### Computed formation energy and elastic constant C44 of crystals that contain carbon

All values in the following table come from MACE-MPA-0 calculations in MACE and give the formation energy and elastic constant C44 of 13 crystals that contain carbon. Not every crystal here is necessarily one that can be made. Calculations of this kind do not settle that question, and some entries exist only on paper.

```
crystal	structure	formation energy (eV/atom)	C44 (GPa)
Hf3TiCN3	I4mm	-1.65	163.3
HfV2CN2	P3m1	-1.02	152.8
Zr3Ta5C8	R-3m	-0.78	236.2
Ti4Al2PC	P-3m1	-0.68	103.5
TaNbC	P3m1	-0.58	80.1
TaNb3C3	R3m	-0.55	30.7
Al2Fe6C	P4/mmm	-0.20	138.1
TaWC2	P4/mmm	-0.20	120.3
TaAlSiC	R3m	-0.17	11.2
TaWSiC	R3m	-0.17	39.7
NbSiC2	R3m	0.05	62.4
VWC2	P-4m2	0.15	19.0
Co6PtRuC2	P4/mmm	0.16	84.2
```

Looking at the elastic constant C44, the values span from 11.2 GPa for TaAlSiC to 236.2 GPa for Zr3Ta5C8. There is a general tendency for the elastic constant C44 to be lower in crystals whose formation energy is higher, with some exceptions. The tendency does not hold for Co6PtRuC2 and TaNb3C3. Although the formation energy of Co6PtRuC2 is higher (0.16 eV/atom against −0.55 eV/atom), its elastic constant C44 is higher than that of TaNb3C3 (84.2 GPa against 30.7 GPa). The 3 crystals that contain silicon have a mean elastic constant C44 of 37.8 GPa, while the others average 112.8 GPa.